Point defects in crystals that contain oxygen, computed maximum gap near the Fermi level and maximum atomic spin moment

The following table contains the maximum gap near the Fermi level and maximum atomic spin moment of 18 point defects in crystals that contain oxygen. All values are calculated, using PBE in GPAW. The geometries were not relaxed in these calculations but taken from an earlier relaxation with PBEsol.

| crystal | crystal structure | defect | max. gap near the Fermi level (eV) | max. spin moment of an atom (μB) |
|---|---|---|---|---|
| Y2Si2O7 | P2_1/c | 25% Zr | 4.416 | 0.59 |
| LaYO3 | P3m1 | 25% Ca | 4.167 | 0.08 |
| AlGaO3 | R-3 | Ga vacancy, cell of 39 atoms | 3.930 | 0.28 |
| Zr2SiGeO8 | I-4 | Ta-doped, cell of 24 atoms | 3.379 | 0.69 |
| NaScO2 | R-3m | Pb-doped, +4.5% biaxial strain in the (0001) plane, cell of 28 atoms | 3.078 | 0.10 |
| ZrO2 | Pca2_1 | 25% Nb | 2.826 | 0.62 |
| ZrSiO4 | Imm2 | 25% Sb, −1.5% biaxial strain in the (110) plane | 2.769 | 0.19 |
| SiGeN2O | Cm | Ge vacancy, cell of 29 atoms | 2.746 | 0.39 |
| HfTiO4 | P2_1 | 25% Nb | 2.717 | 0.30 |
| CaH12I2O6 | P321 | Se-doped, cell of 42 atoms | 2.276 | 0.32 |
| LiO | P-62m | Cl-doped, cell of 36 atoms | 2.096 | 0.06 |
| MgCdSn2O6 | R3 | 25% Al | 1.948 | 0.08 |
| AlGa2InO6 | Cm | Ga vacancy (site 1 of 2), cell of 29 atoms | 1.933 | 0.35 |
| WMoPb2O8 | I-4 | H interstitial, cell of 25 atoms | 1.838 | 0.74 |
| Cs2PbO3 | Cmcm | 16.7% N | 1.074 | 0.31 |
| In2PO5 | P-1 | As-doped, cell of 32 atoms | 0.899 | 0.25 |
| Si3GeO8 | Cmmm | P-doped, cell of 24 atoms | 0.841 | 0.35 |
| Fe2S3O12 | R-3 | Co-doped, cell of 34 atoms | 0.463 | 4.04 |

Of the crystals in the table, Co-doped Fe2S3O12 has the largest maximum atomic spin moment (4.04 μB) and Cl-doped LiO the smallest (0.06 μB). No clear relation between the maximum atomic spin moment and the maximum gap near the Fermi level is apparent in this table.